Change in volume per atom and distance to the site's neighbours of point defects in crystals that contain germanium

This table holds calculated change in volume per atom and distance to the site's neighbours for 15 point defects in crystals that contain germanium. The method was PET-OMat-S, and the program UPET.

\begin{tabular}{lrrrr}
\hline
crystal & crystal structure & defect & change in volume (\%) & mean distance to neighbours (Å) \\
\hline
SiGe & P3m1 & Ga-doped, cell of 36 atoms & 0.58 & 2.4374 \\
Si3Ge5 & P3m1 & 20\% P & -3.37 & 2.3458 \\
Sr2GeO4 & Ama2 & Ba-doped, cell of 28 atoms & 2.01 & 2.5918 \\
Si2GeSnC2 & P3m1 & In-doped, cell of 36 atoms & 1.28 & 2.2054 \\
Si7GeC8 & P3m1 & 4.76\% Ga & 1.02 & 2.0218 \\
Si4Ge & R-3m & Bi-doped, cell of 30 atoms & 2.29 & 2.6649 \\
Ge2SnTe2Se & Cm & Bi-doped, cell of 24 atoms & 0.19 & 3.0936 \\
Ge2Sn & P-3m1 & Sb-doped, cell of 24 atoms & 0.72 & 2.7931 \\
SiGeSnN4 & Cm & Sb-doped, cell of 28 atoms & -0.18 & 2.1051 \\
GeO2 & rutile & F-doped, cell of 24 atoms & 2.13 & 2.0889 \\
Si3Ge5Sn2 & C2 & 10\% C & -6.35 & 2.1324 \\
Si3Ge3N8 & Cc & O-doped, cell of 28 atoms & 0.20 & 1.9018 \\
Si7Ge3 & R3m & Sb-doped, cell of 30 atoms & 1.69 & 2.6104 \\
Ge & P6\_3/mmc & 3.12\% In & 1.62 & 2.6087 \\
CdGeAs2 & I-42d & Sb-doped, cell of 40 atoms & 1.56 & 2.6675 \\
\hline
\end{tabular}

The values of the distance to the site's neighbours and of the change in volume per atom appear unrelated in this table. Sb-doped SiGeSnN4 and Si3Ge5Sn2 with 10% C have nearly the same distance to the site's neighbours (2.1051 Å and 2.1324 Å) but clearly different values of change in volume per atom (-0.18 % and -6.35 %).

Among these crystals the distance to the site's neighbours is largest for Bi-doped Ge2SnTe2Se (3.0936 Å) and smallest for O-doped Si3Ge3N8 (1.9018 Å). For the 9 entries that contain silicon, the mean distance to the site's neighbours comes to 2.2694 Å. The rest of the table averages 2.6406 Å.